## Single layers: effective electron mass, minimum direct gap, mean nearest-neighbour distance and in-plane Young's modulus

Calculations with PW91 in SIESTA gave effective electron mass, minimum direct gap, mean nearest-neighbour distance and in-plane Young's modulus for 6 single layers, as tabulated below.

```
crystal	electron mass (mₑ)	minimum direct gap (eV)	mean nearest-neighbour distance (Å)	in-plane Young's modulus (N/m)
ScTeI	0.84	1.8	2.92	36
YTeI	0.69	2.5	3.06	30
PbCl2	0.46	3.6	2.96	16
PbBr2	0.36	3.2	3.09	14
PbI2	0.29	2.9	3.29	14
BiTeI	0.20	1.9	3.16	26
```

- The 3 crystals that contain lead have a mean in-plane Young's modulus of 15 N/m. The others average 31 N/m.
- The table shows a tendency for in-plane Young's modulus to be lower where minimum direct gap is larger.
- Compare PbCl2 and PbI2: PbCl2 has the larger minimum direct gap (3.6 eV, 2.9 eV), yet its in-plane Young's modulus of 16 N/m is higher than that of PbI2, 14 N/m.